# Band gap, surface energy, electron affinity and mean nearest-neighbour distance for a set of films that contain boron

Below are band gap, surface energy, electron affinity and mean nearest-neighbour distance for 10 films that contain boron, as obtained from calculations with PBEsol in VASP 6.6.1.

| crystal | crystal structure | film | band gap (eV) | surface energy (J/m²) | electron affinity (eV) | mean nearest-neighbour distance (Å) |
|---|---|---|---|---|---|---|
| GaBSb2(11-20) | P3m1 | 4.0 Å | 0.827 | 0.47 | 4.2 | 2.2961 |
| Al2InBP4(11-20) | P3m1 | 9.4 Å | 0.869 | 0.39 | 4.1 | 2.2144 |
| Al2B3As5(11-20) | R3m | 3.6 Å | 1.470 | 0.60 | 4.0 | 2.0670 |
| B3SbAs2(11-20) | P3m1 | 7.0 Å | 0.265 | 1.40 | 4.8 | 2.0637 |
| AlGa2B3N6(010) | Cm | 4.3 Å | 0.593 | 1.51 | 4.4 | 1.5806 |
| GaB2N3(100) | Imm2 | 5.4 Å | 2.341 | 1.79 | 3.6 | 1.5577 |
| B4PN3(010) | Cm | 5.2 Å | 1.335 | 1.01 | 4.3 | 1.5122 |
| LiBeBO3(010) | P-1 | 4.0 Å | 4.344 | 1.32 | 1.6 | 1.4889 |
| BAsO4(100) | I-4 | 4.5 Å | 2.743 | 1.37 | 3.7 | 1.4886 |
| BC2N(110) | P222_1 | 7.7 Å | 0.635 | 3.29 | 4.7 | 1.4411 |

The largest electron affinity in the table belongs to B3SbAs2(11-20) (4.8 eV), the smallest to LiBeBO3(010) (1.6 eV). Where the band gap is larger, the electron affinity is usually smaller. B4PN3(010) and GaBSb2(11-20) do not follow this tendency. B4PN3(010) has the larger band gap (1.335 eV against 0.827 eV), but its electron affinity is larger (4.3 eV against 4.2 eV).